### Computed volume per atom, elastic constant C11 and elastic constant C44 for a set of crystals that contain tin

For 8 crystals that contain tin, the volume per atom, elastic constant C11 and elastic constant C44 given below were obtained from SevenNet-l3i5 calculations performed with SevenNet.

```
crystal             volume per atom (Å³)  C11 (GPa)  C44 (GPa)
Sn3Te2S (P-3m1)                   29.774       71.3      34.86
Sr3SnO (Pm-3m)                    27.838       61.4      19.52
Cu2SnO4 (spinel)                  11.766      147.8      52.72
Mg2SnPCl3 (P4/mmm)                22.779      112.9      18.69
SnO2 (fluorite)                   11.337      448.6       3.54
SnTe2 (Fd-3m)                     35.458       22.3       8.19
Si4SnC5 (P3m1)                    11.596      368.3      94.97
Al4CdSnO8 (F-43m)                 11.306      224.0      32.13
```

- The volume per atom is largest for SnTe2 (35.458 Å³) and smallest for Al4CdSnO8 (11.306 Å³).
- For most of the crystals, a larger volume per atom goes together with a lower elastic constant C11.
- Not all crystals follow this pattern. The volume per atom is larger for Sn3Te2S (29.774 Å³) than for Sr3SnO (27.838 Å³), whereas the elastic constant C11 of Sn3Te2S (71.3 GPa) is higher than that of Sr3SnO (61.4 GPa).
- Although SnO2 and Al4CdSnO8 have nearly the same volume per atom (11.337 Å³ and 11.306 Å³), their elastic constant C11 differs markedly (448.6 GPa and 224.0 GPa).